The following table holds the change in volume per atom and density of states near the Fermi level of 12 point defects in crystals that contain tantalum. The values come from calculations in CP2K with optB88-vdW.

\begin{tabular}{lrrrr}
\hline
crystal & crystal structure & defect & change in volume (\%) & DOS within 0.4 eV of the Fermi level (states/eV per atom) \\
\hline
HfTaSe4 & P-3m1 & P-doped, cell of 24 atoms & -1.5 & 0.37 \\
TaWTe2Se2 & P3m1 & Cl-doped, cell of 24 atoms & -1.3 & 0.48 \\
Ta2WMoSi8 & Cmm2 & 25\% Nb & 0.1 & 0.25 \\
TaVWN3 & P-6 & 25\% Nb & 0.2 & 0.57 \\
TaNbTe2SeS & P3m1 & P-doped, cell of 36 atoms & 0.4 & 0.72 \\
HfTaC2 & R-3m & 14.3\% Sc & 0.6 & 0.23 \\
TaMoS4 & P-6m2 & 6.25\% As & 0.9 & 0.37 \\
TaNbS8 & P422 & 6.25\% Se & 1.1 & 0.24 \\
TaWS4 & P-6m2 & Al-doped, cell of 24 atoms & 1.3 & 0.52 \\
TaMo2C3 & P-6m2 & 4.17\% S & 1.5 & 0.37 \\
TaWSeS3 & P3m1 & 5.56\% Sb & 2.4 & 0.36 \\
TaWMo2Si8 & Pmmm & 12.5\% In & 6.1 & 0.32 \\
\hline
\end{tabular}

The table shows no clear relation between the change in volume per atom and the density of states near the Fermi level. Of all entries, P-doped TaNbTe2SeS has the highest density of states near the Fermi level (0.72 states/eV per atom) and HfTaC2 with 14.3% Sc the lowest density of states near the Fermi level (0.23 states/eV per atom).